# Table of minimum direct gap and ionisation energy for films with (001) faces

The table lists the minimum direct gap and ionisation energy of 9 films with (001) faces. All values were calculated with PBEsol in GPAW.

```
crystal	crystal structure	film	minimum direct gap (eV)	ionisation energy (eV)
NaSb(001)	P2_1/c	11.0 Å	0.93	3.50
PtS2(001)	Pnnm	7.4 Å	1.43	4.74
Sr2TiO4(001)	I4/mmm	18.8 Å	2.13	4.10
Rb2CaH4(001)	I4/mmm	7.3 Å	2.96	3.95
SrH2(001)	–	14 Å, H at the surface	3.01	4.19
MgS(001)	rock salt	12.9 Å	3.11	5.50
NaH(001)	rock salt	16.8 Å	3.85	4.14
BaBr2(001)	Pnma	9.9 Å	4.59	6.52
CsCl(001)	rock salt	10.3 Å	4.75	5.83
```

CsCl(001) has the largest minimum direct gap in the table, 4.75 eV. NaSb(001) has the smallest minimum direct gap, 0.93 eV. Sorting by minimum direct gap roughly sorts by ionisation energy too. Crystals with a larger minimum direct gap mostly have a higher ionisation energy. One exception is Rb2CaH4(001). It has a larger minimum direct gap than PtS2(001) (2.96 eV against 1.43 eV), but its ionisation energy is lower (3.95 eV against 4.74 eV).